## Formation energy, density of states near the Fermi level and volume per atom across crystals that contain titanium

The table lists the formation energy, density of states near the Fermi level and volume per atom of 8 crystals that contain titanium, calculated with PBEsol in VASP.

| crystal | structure | formation energy (eV/atom) | DOS within 0.2 eV of the Fermi level (states/eV per atom) | volume per atom (Å³) |
|---|---|---|---|---|
| Ti3Zn | Pmm2 | -0.04 | 1.035 | 15.79 |
| TiRu2Sn | Heusler | -0.59 | 0.135 | 15.06 |
| TiPtSi4 | Amm2 | -0.33 | 0.517 | 14.02 |
| TiSn2BiO6 | Fm-3m | -1.52 | 0.202 | 13.81 |
| TiTaMoSi6 | P2 | -0.61 | 0.326 | 13.79 |
| TiCu4Mo | F-43m | 0.13 | 1.269 | 12.76 |
| La2TiCoO6 | P4/mmm | -2.93 | 0.165 | 11.37 |
| TiCoBi2O6 | Fm-3m | -1.61 | 0.349 | 11.24 |

As a rule, though not without exception, the crystals with a higher formation energy also show a higher density of states near the Fermi level. TiRu2Sn and TiCoBi2O6 run against this tendency. The formation energy of TiRu2Sn is higher (-0.59 eV/atom against -1.61 eV/atom), yet its density of states near the Fermi level is lower (0.135 states/eV per atom against 0.349 states/eV per atom). Separating the table into the 3 crystals that contain oxygen and the rest gives mean values of formation energy of -2.02 eV/atom and -0.29 eV/atom, respectively.